Crystals that contain selenium: mean nearest-neighbour distance, formation energy and density

Here are 11 crystals that contain selenium with their mean nearest-neighbour distance, formation energy and density. The values come from PBE calculations run in GPAW. Mean atomic mass comes from the formula alone, not from the calculations.

| crystal | structure | mean nearest-neighbour distance (Å) | mean atomic mass (u) | formation energy (eV/atom) | density (g/cm³) |
|---|---|---|---|---|---|
| PbSe | rock salt | 3.106 | 143.09 | -0.56 | 7.931 |
| Sn4TeSe2S | Pmmm | 2.986 | 99.06 | -0.37 | 5.848 |
| Ag2SeBr6 | Fm-3m | 2.801 | 86.02 | -0.07 | 4.818 |
| Sr2Zr2Se5O | Amm2 | 2.596 | 76.85 | -1.75 | 4.668 |
| LiInSe2 | Pna2_1 | 2.585 | 69.93 | -0.88 | 4.281 |
| Li4GaTl3Se8 | R3m | 2.513 | 83.90 | -0.65 | 5.139 |
| InTlCu2Se4 | I-4 | 2.508 | 95.27 | -0.34 | 6.075 |
| Hf2SeN | Pmm2 | 2.453 | 112.49 | -1.06 | 11.665 |
| Ga4Se3S3 | P1 | 2.379 | 61.20 | -0.62 | 4.180 |
| ZnSnSeC | I2_12_12_1 | 2.234 | 68.77 | 0.26 | 5.740 |
| LiBSe2 | R3m | 2.114 | 43.92 | -0.30 | 3.933 |

Density and mean atomic mass tend to move together here. The crystals with a higher density mostly show a higher mean atomic mass. ZnSnSeC and Ag2SeBr6 go against this. ZnSnSeC has the higher density of the two (5.740 g/cm³ against 4.818 g/cm³), yet its mean atomic mass is lower: 68.77 u against 86.02 u.

Why is Ag2SeBr6 less dense than ZnSnSeC when its atoms are heavier? They take up more room, 29.645 Å³ per atom compared with 19.894 Å³. Since density is the mean atomic mass divided by the volume per atom, that is enough to explain it. Of all the crystals here, LiBSe2 has the lowest density, 3.933 g/cm³, and Hf2SeN the highest, 11.665 g/cm³.